**Shear modulus, longitudinal speed of sound, maximum zone-centre phonon frequency without LO shift and elastic constant C44 of crystals of space group R-3m that contain fluorine: calculated values**

For 13 crystals of space group R-3m that contain fluorine, the shear modulus, longitudinal speed of sound, maximum zone-centre phonon frequency without LO shift and elastic constant C44 were computed at the PET-MAD-S 1.6 level with UPET 0.3.1. The values are given in the table.

```
crystal,shear modulus (GPa),longitudinal speed of sound (km/s),"max. phonon at Γ, no LO shift (cm⁻¹)",C44 (GPa)
Cs2HF,8.84,2.6,624,13.1
RbClF2,12.53,3.5,464,13.7
NaAgF2,10.61,3.7,327,5.0
CsLuF4,26.46,4.0,479,28.8
RbLuF4,27.55,4.1,468,30.1
BaCdF4,12.69,4.1,342,30.0
Cd2NF,26.66,4.2,418,17.7
KLuF4,30.75,4.4,464,31.4
NaInF4,28.63,4.8,490,35.6
BaSrF4,30.84,4.8,305,32.1
Sr2NF,41.44,5.0,428,37.5
SrCdF4,30.85,5.0,339,38.8
Zr2HfMoF12,30.27,5.6,579,77.9
```

The extremes of the shear modulus were 41.44 GPa for Sr2NF and 8.84 GPa for Cs2HF. The data showed a general tendency for the shear modulus to be higher where the longitudinal speed of sound was higher. The comparison of Zr2HfMoF12 with BaSrF4 ran counter to this: a longitudinal speed of sound of 5.6 km/s against 4.8 km/s came with a shear modulus of 30.27 GPa against 30.84 GPa, so the shear modulus of Zr2HfMoF12 was lower. A mean shear modulus of 34.38 GPa was found for the 3 crystals that contain strontium, and one of 21.50 GPa for the rest. The shear modulus decreased monotonically down the group in the series KLuF4 30.75 GPa, RbLuF4 27.55 GPa, CsLuF4 26.46 GPa.